Calculations with revTPSS in VASP supply the lattice parameter a and density of 8 crystals with the antifluorite structure, and these values make up the table below. Unlike the other columns, the mean atomic mass is not calculated but obtained from the formula of each crystal.

<table>
<tr><th>crystal</th><th>a (Å)</th><th>mean atomic mass (u)</th><th>density (g/cm³)</th></tr>
<tr><td>K2Te</td><td>8.24</td><td>68.60</td><td>2.441</td></tr>
<tr><td>Rb2Se</td><td>8.10</td><td>83.30</td><td>3.123</td></tr>
<tr><td>Ca2Ge</td><td>7.11</td><td>50.93</td><td>2.829</td></tr>
<tr><td>Mg2Sn</td><td>6.78</td><td>55.77</td><td>3.573</td></tr>
<tr><td>In2Au</td><td>6.54</td><td>142.20</td><td>10.134</td></tr>
<tr><td>Ga2Au</td><td>6.08</td><td>112.14</td><td>9.931</td></tr>
<tr><td>Al2W</td><td>6.05</td><td>79.27</td><td>7.123</td></tr>
<tr><td>Al2Au</td><td>6.00</td><td>83.64</td><td>7.699</td></tr>
</table>

A higher density is generally accompanied by a higher mean atomic mass in this table. One exception is Ca2Ge. Its density of 2.829 g/cm³ exceeds the 2.441 g/cm³ of K2Te, while its mean atomic mass, at 50.93 u, is lower than that of K2Te, at 68.60 u. The atoms of K2Te occupy 46.67 Å³ each, compared with 29.89 Å³ for those of Ca2Ge. This difference in volume is what makes K2Te less dense than Ca2Ge, even though its atoms are heavier on average. The series Al2Au 7.699 g/cm³, Ga2Au 9.931 g/cm³, In2Au 10.134 g/cm³ differs only in one element, taken from successive rows of the same group. Along it, the density increases throughout. Among these crystals, In2Au has the highest density and K2Te the lowest. Grouping the table, we obtain a mean density of 9.255 g/cm³ for the 3 crystals that contain gold and of 3.818 g/cm³ for all others.